Computed gap between filled and empty levels and change in volume per atom in point defects in crystals that contain arsenic

Calculations with HISS in the unnamed plane-wave code give the gap between filled and empty levels and change in volume per atom of the 9 point defects in crystals that contain arsenic listed here.

\begin{tabular}{lrrrr}
\hline
crystal & crystal structure & defect & gap between filled and empty levels (eV) & change in volume (\%) \\
\hline
Mg2BiAsO6 & Cmcm & S-doped, cell of 40 atoms & 4.736 & 3.6 \\
Ag3AsS4 & Pmn2\_1 & Bi-doped, cell of 32 atoms & 1.607 & 2.5 \\
ZnGeAs2 & I-42d & Sn-doped, cell of 32 atoms & 1.430 & 1.5 \\
GaAs & Pa-3 & In-doped, cell of 32 atoms & 0.297 & 1.4 \\
Zn2Sn2SbAs3 & C2 & Hg-doped, cell of 32 atoms & 0.735 & 1.3 \\
In7As4P3 & R3 & Si-doped, cell of 28 atoms & 0.000 & 0.6 \\
ZnSnAs2 & I-42d & Pb-doped, cell of 32 atoms & 0.949 & 0.6 \\
CdSnAs2 & I-42d & In-doped, cell of 32 atoms & 0.000 & 0.0 \\
InAs & zinc blende & 12.5\% Nb & 0.836 & -0.8 \\
\hline
\end{tabular}

- On the whole, the gap between filled and empty levels and the change in volume per atom rise together: where the gap between filled and empty levels is larger, the change in volume per atom is mostly larger too.
- One counterexample is Pb-doped ZnSnAs2, whose gap between filled and empty levels of 0.949 eV is larger than that of In-doped GaAs (0.297 eV), although its change in volume per atom, 0.6 %, is smaller than the 1.4 % of In-doped GaAs.
- InAs with 12.5% Nb is another exception: it has the larger gap between filled and empty levels (0.836 eV against 0.000 eV for Si-doped In7As4P3), yet its change in volume per atom is smaller, at −0.8 % compared with 0.6 %.